Calculated values of elastic constant C12, mean nearest-neighbour distance and density follow for 9 crystals of three elements. Method: SevenNet-l3i5. Program: SevenNet.

| crystal | structure | C12 (GPa) | mean nearest-neighbour distance (Å) | density (g/cm³) |
|---|---|---|---|---|
| TaAgRu2 | Heusler | 212.6 | 2.747 | 12.779 |
| Fe2IrSn | F-43m | 212.4 | 2.666 | 12.031 |
| InNiSb2 | P-4m2 | 42.2 | 2.576 | 6.136 |
| Co3Cu3Sn2 | R-3m | 156.6 | 2.547 | 9.257 |
| AlCuSe2 | R-3m | 32.1 | 2.345 | 4.582 |
| GdInO3 | P-3m1 | 178.4 | 2.262 | 7.799 |
| ScInO3 | R32 | 141.3 | 2.119 | 5.465 |
| ZrSi4C5 | I-4 | 126.8 | 1.916 | 3.859 |
| CrW3O12 | P4/mmm | -11.6 | 1.909 | 5.857 |

TaAgRu2 has the highest elastic constant C12 in the table, at 212.6 GPa. CrW3O12 has the lowest, at -11.6 GPa. The trend is positive. Crystals whose elastic constant C12 is higher usually show a higher density.

An exception: ZrSi4C5 has a higher elastic constant C12 than CrW3O12 (126.8 GPa, -11.6 GPa), but a lower density (3.859 g/cm³, 5.857 g/cm³). ScInO3 and InNiSb2 are another exception. ScInO3 has the higher elastic constant C12 (141.3 GPa against 42.2 GPa), but its density is lower (5.465 g/cm³ against 6.136 g/cm³).